## Computed minimum direct gaps of crystals that contain lead

In GPAW 26.7.0, we ran HSE06@PBE calculations on 17 crystals that contain lead. The table holds the resulting minimum direct gaps. The crystal structures were relaxed beforehand with PBE, a different method from the one used for these calculations. The mean atomic mass in the table is not a result of the calculations. It follows directly from the chemical formula.

<table>
<tr><th>crystal</th><th>structure</th><th>minimum direct gap (eV)</th><th>mean atomic mass (u)</th></tr>
<tr><td>SrZr2PbO6</td><td>Amm2</td><td>5.06</td><td>57.3</td></tr>
<tr><td>SrPbTe2</td><td>R-3m</td><td>2.06</td><td>137.5</td></tr>
<tr><td>SnPbTeSe</td><td>R3m</td><td>0.48</td><td>133.1</td></tr>
<tr><td>ZnHgPb6S8</td><td>P2/m</td><td>1.55</td><td>110.4</td></tr>
<tr><td>Si2SnPbO8</td><td>Pmmm</td><td>1.80</td><td>42.5</td></tr>
<tr><td>MgCd2PbO4</td><td>Amm2</td><td>2.53</td><td>65.0</td></tr>
<tr><td>Ca2SnPbO6</td><td>C2/m</td><td>2.21</td><td>50.2</td></tr>
<tr><td>PbSbBrO2</td><td>I4mm</td><td>3.10</td><td>88.2</td></tr>
<tr><td>Pb8Te3Se3S2</td><td>Pmm2</td><td>0.83</td><td>146.3</td></tr>
<tr><td>GePb2SeS2</td><td>P3m1</td><td>0.82</td><td>105.0</td></tr>
<tr><td>Zn3Hg3Pb2S8</td><td>P3m1</td><td>0.94</td><td>91.8</td></tr>
<tr><td>PbSnS3</td><td>Pnma</td><td>1.78</td><td>84.4</td></tr>
<tr><td>Li2MgPbP2O8</td><td>P-3</td><td>6.47</td><td>31.1</td></tr>
<tr><td>Zn2Pb4Te5Se</td><td>Pm</td><td>1.39</td><td>139.7</td></tr>
<tr><td>NbPbAsO6</td><td>P312</td><td>2.63</td><td>52.3</td></tr>
<tr><td>Si5PbN8</td><td>R-3m</td><td>2.19</td><td>32.8</td></tr>
<tr><td>Cd3PbSe2S2</td><td>Pm</td><td>2.10</td><td>95.8</td></tr>
</table>

The largest minimum direct gap in the table belongs to Li2MgPbP2O8 and the smallest minimum direct gap to SnPbTeSe. If you compare the mean atomic mass and the minimum direct gap column, you will see that a higher mean atomic mass mostly goes with a smaller minimum direct gap.

PbSbBrO2 and Si2SnPbO8 go against this tendency. The mean atomic mass is 88.2 u for PbSbBrO2 and 42.5 u for Si2SnPbO8, so it is higher for PbSbBrO2, but the minimum direct gap of PbSbBrO2 is larger: 3.10 eV compared with 1.80 eV. Likewise, SrPbTe2 has a higher mean atomic mass than Zn3Hg3Pb2S8 (137.5 u and 91.8 u), although the minimum direct gap of SrPbTe2, 2.06 eV, is larger than the 0.94 eV found for Zn3Hg3Pb2S8. Among the crystals in the table, 7 contain oxygen. Their mean minimum direct gap is 3.40 eV, compared with 1.41 eV for all others.